Below are 6 crystals of space group Pmm2. For each one, the table shows the maximum zone-centre phonon frequency without LO shift, minimum optical phonon frequency and mean nearest-neighbour distance that come out of our SevenNet-0 calculations in SevenNet.

```
crystal    max. phonon at Γ, no LO shift (cm⁻¹)  min. optical phonon at Γ (cm⁻¹)  mean nearest-neighbour distance (Å)
SrZr2PbO6                                   768                           −110.1                                2.151
KLiMn2O4                                    563                            −91.5                                2.028
GaIn7N8                                     557                             75.9                                2.133
NaZn2TlF6                                   437                             59.1                                2.182
Ta3NbSe10                                   257                            −28.7                                2.494
TiVCo2                                      222                             68.8                                2.486
```

When the maximum zone-centre phonon frequency without LO shift goes up, the mean nearest-neighbour distance mostly goes down. Compare SrZr2PbO6 with KLiMn2O4. With 768 cm⁻¹ against 563 cm⁻¹, SrZr2PbO6 has the higher maximum zone-centre phonon frequency without LO shift, yet its mean nearest-neighbour distance of 2.151 Å comes out larger than the 2.028 Å we find for KLiMn2O4. The mean nearest-neighbour distance runs from 2.028 Å for KLiMn2O4 up to 2.494 Å for Ta3NbSe10. The table lists the phonon frequencies, and a minus sign marks an imaginary one. Any imaginary frequency tells us this form of the structure is unstable.